The table below lists the formation energy, volume per atom and density of 15 crystals of four elements, calculated with r2SCAN in GPAW 26.7.0. The mean atomic mass listed in the table is not a calculated result. It follows directly from the chemical formula.

| crystal | formation energy (eV/atom) | mean atomic mass (u) | volume per atom (Å³) | density (g/cm³) |
|---|---|---|---|---|
| SnBN2Cl (I-4m2) | -0.3302 | 38.6 | 13.41 | 4.780 |
| Y2PTe2S (P-3m1) | -0.9740 | 82.7 | 24.62 | 5.575 |
| CoPt3Si3Ge (Pm) | -0.5610 | 100.1 | 14.53 | 11.441 |
| Ba3Al3SiGe2 (R32) | -0.5286 | 74.0 | 28.42 | 4.325 |
| Ta3Nb2WC6 (P-62m) | -0.2562 | 82.0 | 11.32 | 12.035 |
| MgCdHgTe3 (P3m1) | -0.6091 | 120.0 | 34.76 | 5.734 |
| Ta2NbVN4 (Amm2) | -1.2986 | 70.2 | 10.31 | 11.315 |
| Ba2SnPbO6 (Fm-3m) | -2.1777 | 69.7 | 14.91 | 7.758 |
| K2TaNbO6 (P4/mmm) | -2.8550 | 44.8 | 12.69 | 5.863 |
| NbCo6Si2Ge4 (P-6m2) | -0.2228 | 61.0 | 12.30 | 8.235 |
| ScTaGa2Ag2 (Pmc2_1) | -0.2136 | 96.8 | 17.33 | 9.282 |
| Zn3Hg3Te5Se (P3m1) | -0.3769 | 126.2 | 30.80 | 6.806 |
| TiTaSi2Ge2 (F222) | -0.3664 | 71.7 | 15.09 | 7.889 |
| V4GeSnC4 (P3m1) | 0.1512 | 44.3 | 13.49 | 5.454 |
| YTaGa3Ag3 (P-4m2) | -0.1023 | 100.3 | 18.38 | 9.066 |

The highest formation energy in the table belongs to V4GeSnC4, at 0.1512 eV/atom. The lowest belongs to K2TaNbO6, at -2.8550 eV/atom. The table does not suggest any clear connection between the formation energy and the density.